## Computed maximum gap near the Fermi level and substitution energy in indium-doped crystals that contain nitrogen

The following table gives the maximum gap near the Fermi level and substitution energy of 9 indium-doped crystals that contain nitrogen. Every value in it was calculated with r2SCAN in VASP 6.6.1.

\begin{tabular}{lrrrr}
\hline
crystal & crystal structure & defect & max. gap near the Fermi level (eV) & substitution energy (eV) \\
\hline
GeSnN2 & Ima2 & In-doped, cell of 32 atoms & 0.558 & 0.40 \\
Ba2ZnAsN & P2\_1/m & In-doped, cell of 40 atoms & 0.705 & 0.92 \\
MgGa2SiN4 & I-42m & In-doped, cell of 40 atoms & 3.096 & 1.41 \\
Si3GeSn2N8 & Pm & In-doped, cell of 28 atoms & 2.490 & 1.58 \\
Si3Ge3N8 & Imm2 & In-doped, cell of 28 atoms & 2.802 & 2.88 \\
MnSiN2 & Pna2\_1 & In-doped, cell of 32 atoms & 2.163 & 4.68 \\
Sc5AlN6 & C2/m & In-doped, cell of 24 atoms & 0.981 & 4.82 \\
Si2N2O & Cmc2\_1 & In-doped, cell of 40 atoms & 4.871 & 6.40 \\
BN & zinc blende & In-doped, cell of 54 atoms & 4.496 & 10.33 \\
\hline
\end{tabular}

- I find the highest substitution energy for In-doped BN, at 10.33 eV, and the lowest for In-doped GeSnN2, at 0.40 eV.
- Where the maximum gap near the Fermi level is larger, the substitution energy is mostly higher as well.
- Compare In-doped MgGa2SiN4 and In-doped Sc5AlN6. The maximum gap near the Fermi level is 3.096 eV for In-doped MgGa2SiN4 and 0.981 eV for In-doped Sc5AlN6, the substitution energy 1.41 eV and 4.82 eV. Here the crystal with the larger maximum gap near the Fermi level has the lower substitution energy, contrary to the trend.
- Of the crystals in the table, 3 contain germanium. Their mean substitution energy is 1.62 eV, against 4.76 eV for the remaining ones.